**Calculated band gaps for crystals of space group P-3m1**

This table holds calculated band gaps for 10 crystals of space group P-3m1. The calculations used PBE+U and were run in GPAW. The crystal structures used here had been relaxed beforehand with PBEsol. The mean atomic mass in the table is not a result of the calculations. It follows from the formula of each crystal.

| crystal | band gap (eV) | mean atomic mass (u) |
|---|---|---|
| FeNi2O3 | 0.00 | 36.9 |
| AlGa3Cu4O8 | 1.39 | 38.6 |
| ZnCu2SnO4 | 0.00 | 46.9 |
| Cu2AgF3 | 0.00 | 48.7 |
| ScAlCu2O4 | 2.21 | 32.9 |
| ScInCu2O4 | 1.04 | 43.9 |
| K2AgF3 | 2.12 | 40.5 |
| ScGa3Cu4O8 | 1.22 | 39.8 |
| ZnCu2PbO4 | 0.00 | 58.0 |
| Ga3InCu4O8 | 0.85 | 44.1 |

Crystals with a larger band gap mostly have a lower mean atomic mass. Against this trend, ScInCu2O4 has a mean atomic mass of 43.9 u, which is higher than the 36.9 u of FeNi2O3, although its band gap of 1.04 eV is larger than the 0.00 eV of FeNi2O3.

These results say nothing about whether every crystal here can be made. Some are known only from calculations.